Results for crystals of space group P3m1: minimum optical phonon frequency, elastic constant C44 and elastic constant C13

Listed below are 17 crystals of space group P3m1 together with their minimum optical phonon frequency, elastic constant C44 and elastic constant C13. These quantities were computed with PET-MAD-S 1.6, and the calculations were run in UPET 0.3.1.

```
crystal	min. optical phonon at Γ (cm⁻¹)	C44 (GPa)	C13 (GPa)
Ag2ICl	12.0	0.55	25
ScAlAs2	49.8	5.13	48
Hg6Se5S	16.8	12.41	33
BeCd3SeS3	31.1	15.53	45
CdSiAs2	51.9	22.11	37
Ga5InSb4As2	30.4	27.64	26
AlGa4InAs6	34.4	30.11	28
Pb3TeSeS	35.1	37.37	37
AlGa5As2P4	40.8	37.64	27
Sc3Al3Ga2N8	51.4	56.28	118
AlGaIn4N6	52.3	57.23	96
AlB2AsP2	111.0	76.33	46
Y3Sc2InN6	77.8	104.56	78
Nb4As3C	49.0	146.96	148
Nb2Mo2P3C	110.0	168.74	129
ZrHfVN3	116.0	179.07	159
NbVBC	245.3	206.30	127
```

The minimum optical phonon frequency ranges from 12.0 cm⁻¹ for Ag2ICl to 245.3 cm⁻¹ for NbVBC. Crystals with a higher elastic constant C44 generally have a higher minimum optical phonon frequency as well, although the relation is not strict. One deviation concerns Ga5InSb4As2 and ScAlAs2. The elastic constant C44 is higher for Ga5InSb4As2, at 27.64 GPa against 5.13 GPa, but the minimum optical phonon frequency of Ga5InSb4As2, 30.4 cm⁻¹, is lower than that of ScAlAs2, 49.8 cm⁻¹. Another exception concerns AlGa5As2P4, whose elastic constant C44 of 37.64 GPa is higher than the 22.11 GPa of CdSiAs2, while its minimum optical phonon frequency of 40.8 cm⁻¹ is nonetheless lower than the 51.9 cm⁻¹ of CdSiAs2.